### Calculated minimum optical phonon frequency and lattice parameter c: crystals of space group P4/nmm that contain tellurium

Calculated minimum optical phonon frequency and lattice parameter c of 6 crystals of space group P4/nmm that contain tellurium are given below. Method: PBEsol. Program: GPAW.

<table>
<tr><th>crystal</th><th>min. optical phonon at Γ (cm⁻¹)</th><th>c (Å)</th></tr>
<tr><td>KNaTe</td><td>58.9</td><td>8.253</td></tr>
<tr><td>KLiTe</td><td>68.4</td><td>7.646</td></tr>
<tr><td>KCuTe</td><td>−34.9</td><td>7.689</td></tr>
<tr><td>HfSiTe</td><td>70.1</td><td>9.417</td></tr>
<tr><td>CsLiTe</td><td>48.5</td><td>8.188</td></tr>
<tr><td>NaLiTe</td><td>69.3</td><td>7.305</td></tr>
</table>

The highest minimum optical phonon frequency belongs to HfSiTe, at 70.1 cm⁻¹. The lowest belongs to KCuTe, at −34.9 cm⁻¹. Sorting by minimum optical phonon frequency gives no clear pattern in lattice parameter c. Similar minimum optical phonon frequency, different lattice parameter c: HfSiTe (70.1 cm⁻¹, 9.417 Å) and NaLiTe (69.3 cm⁻¹, 7.305 Å).

Negative entries in the table denote imaginary phonon frequencies. An imaginary frequency means the structure is not stable in this form.